### Calculated formation energy, mean nearest-neighbour distance and effective hole mass for crystals of space group R3 that contain germanium

The table lists formation energy, mean nearest-neighbour distance and effective hole mass for 9 crystals of space group R3 that contain germanium. All values were calculated at the r2SCAN level with VASP.

```json
[
  {"crystal": "MgHfCdGeO6", "formation energy (eV/atom)": -2.570, "mean nearest-neighbour distance (Å)": 1.97, "hole mass (mₑ)": 2.007},
  {"crystal": "MgZrCdGeO6", "formation energy (eV/atom)": -2.525, "mean nearest-neighbour distance (Å)": 1.97, "hole mass (mₑ)": 1.952},
  {"crystal": "MgCdGePbO6", "formation energy (eV/atom)": -1.702, "mean nearest-neighbour distance (Å)": 1.98, "hole mass (mₑ)": 1.879},
  {"crystal": "Zn2Ge2N3Cl3", "formation energy (eV/atom)": -0.381, "mean nearest-neighbour distance (Å)": 2.07, "hole mass (mₑ)": 1.371},
  {"crystal": "Cd2Ge2N3Cl3", "formation energy (eV/atom)": -0.309, "mean nearest-neighbour distance (Å)": 2.13, "hole mass (mₑ)": 0.962},
  {"crystal": "Si13Ge", "formation energy (eV/atom)": 0.002, "mean nearest-neighbour distance (Å)": 2.36, "hole mass (mₑ)": 0.214},
  {"crystal": "Hg2Ge2N3Cl3", "formation energy (eV/atom)": 0.007, "mean nearest-neighbour distance (Å)": 2.14, "hole mass (mₑ)": 0.755},
  {"crystal": "Si5Ge7", "formation energy (eV/atom)": 0.026, "mean nearest-neighbour distance (Å)": 2.39, "hole mass (mₑ)": 0.165},
  {"crystal": "Si5Ge2SnC4", "formation energy (eV/atom)": 0.241, "mean nearest-neighbour distance (Å)": 2.01, "hole mass (mₑ)": 0.396}
]
```

Crystals with a larger effective hole mass tend to have a lower formation energy. The tendency does not hold for Hg2Ge2N3Cl3 compared with Si13Ge. Although Hg2Ge2N3Cl3 has the larger effective hole mass (0.755 mₑ, against 0.214 mₑ for Si13Ge), its formation energy of 0.007 eV/atom is higher than the 0.002 eV/atom of Si13Ge. In the series Zn2Ge2N3Cl3 -0.381 eV/atom, Cd2Ge2N3Cl3 -0.309 eV/atom, Hg2Ge2N3Cl3 0.007 eV/atom, one element is replaced by the next heavier member of its group, and formation energy rises at each step.